Calculated values of mean nearest-neighbour distance and density are given below for 11 crystals of space group C2/m. All calculations used PET-MAD-S 1.6+D3(BJ) and were run in UPET 0.3.1.

| crystal | mean nearest-neighbour distance (Å) | density (g/cm³) |
|---|---|---|
| CaC2 | 1.689 | 2.190 |
| MgC2 | 1.572 | 2.221 |
| SrC2 | 1.748 | 3.232 |
| BaC2 | 1.819 | 3.850 |
| Sc2AlN3 | 2.114 | 4.301 |
| Ga3SeS2 | 2.349 | 4.352 |
| NbAlO4 | 1.856 | 4.358 |
| InBr3 | 2.688 | 4.733 |
| In2O3 | 2.082 | 7.062 |
| AlBiO3 | 1.955 | 7.540 |
| AlIn3N4 | 2.179 | 7.782 |

The highest density belongs to AlIn3N4 (7.782 g/cm³) and the lowest to CaC2 (2.190 g/cm³). A larger mean nearest-neighbour distance tends to go with a higher density, although not in every case. This does not hold for every pair. Ga3SeS2 has the larger mean nearest-neighbour distance (2.349 Å against 1.955 Å for AlBiO3), yet its density is lower: 4.352 g/cm³ against 7.540 g/cm³. The comparison of Sc2AlN3 with NbAlO4 also runs counter to the pattern. The mean nearest-neighbour distance is larger for Sc2AlN3 (2.114 Å against 1.856 Å), whereas the density of Sc2AlN3 is lower (4.301 g/cm³ against 4.358 g/cm³). The density shows no consistent trend down the group: MgC2 2.221 g/cm³, CaC2 2.190 g/cm³, SrC2 3.232 g/cm³, BaC2 3.850 g/cm³.